We calculated the density of states near the Fermi level and substitution energy of 6 point defects in crystals that contain hafnium at the LDA level with GPAW. The values are listed in the table below.

| crystal | crystal structure | defect | DOS within 0.4 eV of the Fermi level (states/eV per atom) | substitution energy (eV) |
|---|---|---|---|---|
| HfC | rock salt | Sc-doped, cell of 32 atoms | 0.15 | 1.0 |
| ZrHfN2 | P-6m2 | P-doped, cell of 36 atoms | 0.25 | 4.0 |
| HfTaC2 | R-3m | Ti-doped, cell of 28 atoms | 0.27 | 0.3 |
| HfWN | P31m | B-doped, cell of 27 atoms | 0.32 | 2.5 |
| HfTi3Si8 | C222 | Zr-doped, cell of 24 atoms | 0.33 | 0.1 |
| Hf3Si3P8 | Imm2 | Zr-doped, cell of 28 atoms | 0.35 | −0.1 |

Across the table, the density of states near the Fermi level is highest for Zr-doped Hf3Si3P8 (0.35 states/eV per atom) and lowest for Sc-doped HfC (0.15 states/eV per atom). As a rule, though not in every case, the density of states near the Fermi level is lower for crystals whose substitution energy is higher. The trend does not hold for P-doped ZrHfN2 and Sc-doped HfC. The substitution energy is higher for P-doped ZrHfN2 (4.0 eV) than for Sc-doped HfC (1.0 eV), but the density of states near the Fermi level of P-doped ZrHfN2, 0.25 states/eV per atom, is higher than the 0.15 states/eV per atom of Sc-doped HfC. The defects considered are neutral. Defect energies are given with respect to the pure elements as the reservoirs for added or removed atoms.